### Elastic constant C12, longitudinal speed of sound and volume per atom of crystals of space group R-3m

Let me start with what is in the table: 10 crystals of space group R-3m and their elastic constant C12, longitudinal speed of sound and volume per atom, each value from an unnamed-code calculation with PBE.

```json
[
  {"crystal": "CdPbTe2", "C12 (GPa)": 31.00, "longitudinal speed of sound (km/s)": 2.966, "volume per atom (Å³)": 31.9},
  {"crystal": "CdPbS2", "C12 (GPa)": 48.31, "longitudinal speed of sound (km/s)": 3.732, "volume per atom (Å³)": 23.8},
  {"crystal": "KBiS2", "C12 (GPa)": 20.51, "longitudinal speed of sound (km/s)": 3.837, "volume per atom (Å³)": 27.9},
  {"crystal": "TiSn3S8", "C12 (GPa)": 21.21, "longitudinal speed of sound (km/s)": 4.215, "volume per atom (Å³)": 23.6},
  {"crystal": "Ge3Sn3P8", "C12 (GPa)": 58.48, "longitudinal speed of sound (km/s)": 4.271, "volume per atom (Å³)": 22.2},
  {"crystal": "CsS2O6", "C12 (GPa)": 49.01, "longitudinal speed of sound (km/s)": 6.515, "volume per atom (Å³)": 11.5},
  {"crystal": "Sc4InN5", "C12 (GPa)": 101.47, "longitudinal speed of sound (km/s)": 8.408, "volume per atom (Å³)": 11.8},
  {"crystal": "Sc4GaN5", "C12 (GPa)": 116.82, "longitudinal speed of sound (km/s)": 8.682, "volume per atom (Å³)": 11.1},
  {"crystal": "Sc4AlN5", "C12 (GPa)": 114.40, "longitudinal speed of sound (km/s)": 9.743, "volume per atom (Å³)": 10.9},
  {"crystal": "Si2B13", "C12 (GPa)": 120.48, "longitudinal speed of sound (km/s)": 11.236, "volume per atom (Å³)": 9.0}
]
```

Broadly, crystals with a higher longitudinal speed of sound have a smaller volume per atom, though not every pair follows this. One exception is KBiS2 against CdPbS2: KBiS2 has the higher longitudinal speed of sound (3.837 km/s against 3.732 km/s), yet its volume per atom is larger, 27.9 Å³ against 23.8 Å³.